The following table gives density, band gap and volume per atom for 7 crystals that contain boron, as calculated by CP2K at the PBE+D4 level. Mean atomic mass is derived from the formula, not from the calculations.

| crystal | density (g/cm³) | band gap (eV) | volume per atom (Å³) | mean atomic mass (u) |
|---|---|---|---|---|
| AlBAs2 (P-3m1) | 4.5 | 0.0 | 17.478 | 47 |
| InBSb2 (P-4m2) | 5.9 | 0.0 | 25.889 | 92 |
| GaBSbN (P3m1) | 5.9 | 0.0 | 15.170 | 54 |
| B4SbAsP2 (R3m) | 4.6 | 0.4 | 13.494 | 38 |
| BSb (zinc blende) | 6.1 | 0.8 | 17.928 | 66 |
| AlB3N4 (Imm2) | 2.5 | 3.1 | 9.745 | 14 |
| AlBN2 (P3m1) | 3.3 | 4.3 | 8.238 | 16 |

In most cases, the larger the volume per atom, the smaller the band gap. BSb and GaBSbN do not follow this tendency. The volume per atom of BSb is larger (17.928 Å³ vs. 15.170 Å³), yet its band gap is larger than that of GaBSbN (0.8 eV vs. 0.0 eV). The 4 crystals that contain antimony have a mean band gap of 0.3 eV. For the others, the mean is 2.5 eV.